The table below lists the volume per atom, effective hole mass and effective electron mass of 7 crystals with the antifluorite structure, calculated with r2SCAN+D3(BJ) in GPAW.

| crystal | volume per atom (Å³) | hole mass (mₑ) | electron mass (mₑ) |
|---|---|---|---|
| Li2O | 8.018 | 1.38 | 0.51 |
| Li2S | 15.092 | 0.74 | 0.39 |
| Li2Se | 17.526 | 0.60 | 0.37 |
| Li2Te | 22.496 | 0.49 | 0.35 |
| Be2C | 6.727 | 0.29 | 0.29 |
| Mg2C | 13.073 | 0.39 | 0.27 |
| Mg2Si | 20.855 | 0.26 | 0.25 |

Of the crystals in the table, Li2Te has the largest volume per atom (22.496 Å³) and Be2C the smallest (6.727 Å³). For these crystals, knowing the volume per atom gives little indication of the effective electron mass. In the series Li2O 8.018 Å³, Li2S 15.092 Å³, Li2Se 17.526 Å³, Li2Te 22.496 Å³, only one element changes, moving down its group, and the volume per atom rises at each step.